Results for crystals of two elements: Fermi velocity, elastic constant C12 and elastic constant C11

Here we turn to 7 crystals of two elements. Their Fermi velocity, elastic constant C12 and elastic constant C11, as listed in the table, come from calculations with AM05 performed in VASP 6.6.1.

```
crystal,mean Fermi velocity (×10⁵ m/s),C12 (GPa),C11 (GPa)
CuAg (CsCl type),12.63,133.8,133
HfRu (CsCl type),7.32,120.3,411
In2Pt (antifluorite),11.40,87.9,145
LaO (rock salt),7.16,68.5,274
InGe (zinc blende),6.88,43.5,40
TiP (rock salt),5.28,39.7,366
LaS (rock salt),7.25,24.7,214
```

Crystals with a higher elastic constant C12 tend to have a higher Fermi velocity as well. A comparison of InGe with LaS runs the other way. With 43.5 GPa against 24.7 GPa, the elastic constant C12 of InGe is higher, while its Fermi velocity, 6.88 ×10⁵ m/s against 7.25 ×10⁵ m/s, is lower. At the upper end of the Fermi velocity values stands CuAg with 12.63 ×10⁵ m/s. The lower end is held by TiP, with 5.28 ×10⁵ m/s. Splitting the table, one finds a mean Fermi velocity of 6.56 ×10⁵ m/s among the 3 crystals that have the rock-salt structure and of 9.56 ×10⁵ m/s among the others.